The table below gives the minimum direct gap and electron affinity of 7 films with (010) faces, as calculated with optB88-vdW in SIESTA 5.4.2. Before these calculations, the structures were relaxed with a different method, r2SCAN.

```
crystal           crystal structure    film  minimum direct gap (eV)  electron affinity (eV)
Al4CO4(010)                  Cmc2_1   8.6 Å                    0.478                     5.2
GaIn3Sb2As2(010)                 Cm   6.6 Å                    0.538                     4.4
Ge2Sb2Te5(010)                   Cm  12.0 Å                    0.584                     4.1
Sc3AlN4(010)                   C2/m   7.7 Å                    0.619                     2.8
SnPb4Te2S3(010)                I4mm   6.2 Å                    0.669                     3.3
Cd5Se2S3(010)                    Cm   6.3 Å                    1.755                     4.1
MgZnO2(010)                  Pmc2_1  22.4 Å                    1.818                     3.2
```

The largest minimum direct gap in the table belongs to MgZnO2(010) (1.818 eV). The smallest is that of Al4CO4(010) (0.478 eV). The electron affinity generally decreases as the minimum direct gap increases. Where the minimum direct gap is larger, the electron affinity is for the most part smaller. An exception is found in Cd5Se2S3(010) and Sc3AlN4(010). The minimum direct gap of Cd5Se2S3(010) is larger (1.755 eV against 0.619 eV), but its electron affinity, at 4.1 eV, is larger than that of Sc3AlN4(010), at 2.8 eV.